Mean nearest-neighbour distance, minimum direct gap, effective hole mass and lattice parameter c across crystals of space group Pmc2_1

The table lists mean nearest-neighbour distance, minimum direct gap, effective hole mass and lattice parameter c for 7 crystals of space group Pmc2_1. All values were calculated with rev-vdW-DF2 in VASP.

| crystal | mean nearest-neighbour distance (Å) | minimum direct gap (eV) | hole mass (mₑ) | c (Å) |
|---|---|---|---|---|
| WMoO6 | 1.788 | 2.30 | 1.8 | 14.18 |
| GeSnO2 | 1.988 | 1.67 | 0.6 | 9.28 |
| SrGeS2 | 2.527 | 0.99 | 0.5 | 11.06 |
| WMoTe3S | 2.575 | 0.82 | 1.7 | 13.97 |
| Sb4Se3S3 | 2.633 | 0.94 | 0.7 | 11.51 |
| Sn2SeS | 2.695 | 0.83 | 0.5 | 11.47 |
| Ge4Te3Se | 2.736 | 0.60 | 0.1 | 12.05 |

For effective hole mass, WMoO6 leads with 1.8 mₑ. Ge4Te3Se comes last with 0.1 mₑ. The trend is negative. A larger mean nearest-neighbour distance usually comes with a smaller effective hole mass.

WMoTe3S goes against this trend. Its mean nearest-neighbour distance is larger than that of GeSnO2, 2.575 Å against 1.988 Å. Yet its effective hole mass is larger, 1.7 mₑ against 0.6 mₑ. Another departure involves Sb4Se3S3 and SrGeS2. With 2.633 Å, Sb4Se3S3 exceeds the 2.527 Å of SrGeS2 in mean nearest-neighbour distance. The effective hole mass of Sb4Se3S3 still does not follow. At 0.7 mₑ, it is larger than the 0.5 mₑ of SrGeS2. A mean effective hole mass of 0.4 mₑ holds for the 3 crystals that contain germanium. The remaining ones average 1.2 mₑ.